The following table covers 13 point defects in crystals that contain lutetium. The change in volume per atom and distance to the site's neighbours given there were calculated in UPET with PET-OMat-S.

| crystal | crystal structure | defect | change in volume (%) | mean distance to neighbours (Å) |
|---|---|---|---|---|
| LuBi | rock salt | 25% Si | −5.790 | 3.061 |
| LuIr | CsCl type | 25% Sc | −2.496 | 2.880 |
| LuB2C2 | P4/mbm | 25% N | −0.352 | 1.530 |
| LuAl3 | P6_3/mmc | Pb-doped, cell of 24 atoms | 2.833 | 3.072 |
| LuAl3N4 | P3m1 | 16.7% Cd | 5.703 | 2.245 |
| LuVO4 | I4_1/a | Sc-doped, cell of 24 atoms | −1.589 | 2.274 |
| LuAsO4 | I4_1/amd | Ge-doped, cell of 48 atoms | 0.419 | 1.773 |
| LuSc3N4 | R-3m | Ca-doped, cell of 32 atoms | 1.545 | 2.383 |
| LuNiSb | half-Heusler | Au-doped, cell of 24 atoms | 2.699 | 2.833 |
| LuSc2F9 | Cmmm | Al-doped, cell of 24 atoms | −4.751 | 1.864 |
| NaLuO2 | I4_1/amd | Mg-doped, cell of 32 atoms | −0.811 | 2.112 |
| Lu2CdS4 | spinel | Ti-doped, cell of 28 atoms | −2.074 | 2.528 |
| LuNi2 | cubic Laves | 12.5% Sc | −0.804 | 2.927 |

In this table, the change in volume per atom and the distance to the site's neighbours do not appear to be related in any clear way. The largest change in volume per atom belongs to LuAl3N4 with 16.7% Cd (5.703 %), and the smallest change in volume per atom to LuBi with 25% Si (−5.790 %).